The work function, surface energy and density of states near the Fermi level given below for 20 films with (110) faces were obtained from PBEsol calculations performed with VASP.

```
crystal       crystal structure    film  work function (eV)  surface energy (J/m²)  DOS within 0.2 eV of the Fermi level (states/eV per atom)
CePt(110)                  Cmcm   7.2 Å                 2.4                   1.43                                                      4.043
V(110)                      bcc   4.2 Å                 4.8                   2.71                                                      1.739
PtIr4(110)                 I4/m   4.3 Å                 5.3                   3.45                                                      1.725
Zr2CuPt(110)             P4/mmm   4.7 Å                 3.8                   1.76                                                      1.467
Zr2Cu(110)                 C2/m  12.0 Å                 3.4                   1.87                                                      1.121
ScS(110)              rock salt   3.6 Å                 3.2                   1.15                                                      1.012
HfOs(110)             CsCl type   6.8 Å                 4.6                   2.90                                                      0.855
ScRu(110)             CsCl type  13.4 Å                 4.2                   2.04                                                      0.841
MnBe2Co(110)            Heusler   5.6 Å                 5.0                   2.94                                                      0.677
TiVCN(110)               P4/mmm   8.3 Å                 3.7                   1.52                                                      0.567
NbVN2(110)               Cmc2_1  11.8 Å                 2.9                   3.29                                                      0.510
Al4CuW(110)                Cmme   9.0 Å                 4.3                   1.51                                                      0.501
GaInPt(110)        half-Heusler  10.9 Å                 4.5                   1.01                                                      0.457
Al5Ni2(110)                C2/m  10.6 Å                 4.1                   1.52                                                      0.448
Al(110)                     fcc  14.2 Å                 4.1                   1.15                                                      0.431
TaC(110)            zinc blende  10.2 Å                 4.1                   2.47                                                      0.418
Si(110)                I4_1/amd  21.9 Å                 4.8                   1.34                                                      0.387
LiBi(110)                P4/mmm  11.8 Å                 4.0                   0.43                                                      0.386
ZrSi2(110)                 Cmcm  10.7 Å                 3.2                   2.05                                                      0.358
HfTa2C3(110)             I4/mmm   4.5 Å                 3.3                   2.05                                                      0.357
```

PtIr4(110) shows the largest work function of all entries, 5.3 eV. At the other end of the range lies CePt(110), with 2.4 eV. For the crystals considered here, knowing the surface energy gives little indication of the work function.